This data set lists the gap between filled and empty levels and maximum atomic spin moment of 13 point defects in crystals that contain oxygen. All values were calculated with BLYP in VASP. All structures were relaxed with PBE in an earlier step, and were not relaxed again for these calculations.

| crystal | crystal structure | defect | gap between filled and empty levels (eV) | max. spin moment of an atom (μB) |
|---|---|---|---|---|
| Y2Si2O7 | C2/m | Y vacancy, cell of 32 atoms | 0.00 | 0.30 |
| SnO2 | Pbcn | In-doped, cell of 24 atoms | 0.00 | 0.10 |
| NaScO2 | R-3m | Sc vacancy, cell of 27 atoms | 0.00 | 0.31 |
| Hf2SiGeO8 | I-4 | In-doped, cell of 24 atoms | 0.00 | 0.08 |
| Al2O3 | R-3c | Al vacancy, cell of 39 atoms | 0.00 | 0.38 |
| BaZrO3 | cubic perovskite | 4.17% As | 0.13 | 0.33 |
| SrTiO3 | R3m | Bi-doped, cell of 35 atoms | 0.23 | 0.19 |
| GeO2 | P4_2/mnm | N-doped, cell of 24 atoms | 0.74 | 0.58 |
| Ta2O5 | Cmmm | 5% N | 0.80 | 0.46 |
| TiSi2O6 | C2 | P-doped, cell of 36 atoms | 1.01 | 0.36 |
| TaNbO5 | Pmc2_1 | 5% N | 1.02 | 0.51 |
| ZrHfSiGeO8 | I-4 | Nb-doped, cell of 48 atoms | 1.08 | 0.84 |
| Na2SO4 | Fddd | S vacancy, cell of 27 atoms | 1.77 | 1.23 |

In most cases, the entries with a larger gap between filled and empty levels are also those with a larger maximum atomic spin moment. Bi-doped SrTiO3 and the Al vacancy in Al2O3 go against this tendency. The gap between filled and empty levels of Bi-doped SrTiO3 is larger (0.23 eV compared with 0.00 eV), but its maximum atomic spin moment, at 0.19 μB, is smaller than the 0.38 μB of the Al vacancy in Al2O3. P-doped TiSi2O6 and N-doped GeO2 also run against the trend. At 1.01 eV, the gap between filled and empty levels of P-doped TiSi2O6 is larger than that of N-doped GeO2, which is 0.74 eV. Even so, P-doped TiSi2O6 has the smaller maximum atomic spin moment: 0.36 μB, compared with 0.58 μB for N-doped GeO2.